The table lists the distance to the site's neighbours and change in volume per atom of 12 point defects in crystals that contain cadmium, which we calculate with CHGNet 0.3.0 in the chgnet package.

```
crystal      crystal structure                                           defect  mean distance to neighbours (Å)  change in volume (%)
Cd4TeSe3                  Pmm2                                         12.5% Al                            2.399                  -3.1
Ga2CdTe4                   I-4                       Li-doped, cell of 35 atoms                            2.743                  -1.3
HfCdO3                     R3c                       Ta-doped, cell of 30 atoms                            2.019                  -0.6
ZnCd2Te2Se                Imm2                        V-doped, cell of 30 atoms                            2.554                  -0.3
Cd4SeS3                   P3m1                                          11.1% P                            2.516                  -0.2
Mg2CdO3                  I-4m2                                           10% Cu                            2.032                  -0.1
Mg3Cd5Te8                 Amm2                       Hg-doped, cell of 32 atoms                            2.905                   0.1
CdF2                    I4/mmm  2.5% O, −1.2% biaxial strain in the (001) plane                            2.309                   0.1
Cd5Se2S3                   R3m                                         11.1% Cl                            2.807                   1.0
Mg2ZnCdS2O2                 Pm                                            25% N                            2.027                   1.2
Cd5Te4S                    R3m                        I-doped, cell of 30 atoms                            3.185                   1.3
Zn2CdO3                 P6_3mc                        P-doped, cell of 36 atoms                            2.444                   2.8
```

In this table, distance to the site's neighbours and change in volume per atom show no clear relation. I-doped Cd5Te4S has the largest distance to the site's neighbours in the table, 3.185 Å, and Ta-doped HfCdO3 has the smallest distance to the site's neighbours, 2.019 Å.